### Calculated minimum direct gaps of crystals that contain zinc

Below are the minimum direct gaps of 10 crystals that contain zinc. These were computed, not measured. We used HSEsol as run in the unnamed code. Before these calculations, the structures were relaxed with PBEsol. The mean atomic mass came from the formula alone, not from the calculations.

| crystal | structure | mean atomic mass (u) | minimum direct gap (eV) |
|---|---|---|---|
| MgZn3O4 | P4/mmm | 36 | 4.23 |
| Zn4Se3S | R3m | 66 | 2.42 |
| K4ZnP2 | R-3m | 41 | 1.70 |
| Mg5Zn2O7 | C2/m | 26 | 5.33 |
| ZnAg2O4 | I4_1/a | 49 | 2.25 |
| Mg3Zn2S5 | I4/mmm | 36 | 2.35 |
| ZnSnP2 | I-42d | 62 | 1.63 |
| TiZnO3 | R-3 | 32 | 4.75 |
| InGaZnO4 | R3m | 45 | 2.88 |
| K2ZnCdAs2 | P-6m2 | 68 | 0.34 |

Minimum direct gap and mean atomic mass tended to move in opposite directions. A larger minimum direct gap usually came with a lower mean atomic mass. An exception appeared with Zn4Se3S. Its minimum direct gap of 2.42 eV exceeded the 1.70 eV of K4ZnP2. Its mean atomic mass of 66 u was nonetheless higher than that of K4ZnP2, which was 41 u. Likewise, InGaZnO4 did not follow the pattern when set against Mg3Zn2S5. Its minimum direct gap was larger: 2.88 eV compared with 2.35 eV. Its mean atomic mass was nevertheless higher: 45 u compared with 36 u. The mean minimum direct gap was 3.89 eV for the 5 crystals that contain oxygen. It was 1.69 eV for all other crystals.